### A table of minimum direct gaps for crystals that contain silicon

The minimum direct gaps shown for these 11 crystals that contain silicon are calculated values, obtained with HSE06 in VASP. All geometries had first been relaxed with LDA, a different method from the one used here. No calculation is behind the mean atomic mass. The formula of each crystal determines it.

\begin{tabular}{lrrr}
\hline
crystal & structure & mean atomic mass (u) & minimum direct gap (eV) \\
\hline
Si3Ge & C2/m & 39 & 1.51 \\
Si4GeSn5 & Imm2 & 78 & 1.36 \\
TiSi2O6 & C222 & 22 & 6.23 \\
Zr2TiSiO8 & Pmm2 & 32 & 3.87 \\
Si3GeO8 & C2/m & 24 & 6.28 \\
SiGe2 & Pmn2\_1 & 58 & 1.15 \\
SiO2 & P3\_221 & 20 & 8.32 \\
Li8SiO6 & P6\_3cm & 12 & 6.73 \\
Hf2TiSiO8 & I-4m2 & 47 & 5.68 \\
SiSn & Pmma & 73 & 0.22 \\
SiGe & Imm2 & 50 & 1.03 \\
\hline
\end{tabular}

A larger minimum direct gap generally goes with a lower mean atomic mass here, although individual crystals may not follow it. The rule does not hold for every pair. Si4GeSn5 has a larger minimum direct gap than SiGe (1.36 eV against 1.03 eV), yet a higher mean atomic mass (78 u against 50 u). The 6 crystals that contain oxygen have a mean minimum direct gap of 6.19 eV, against 1.05 eV for the rest.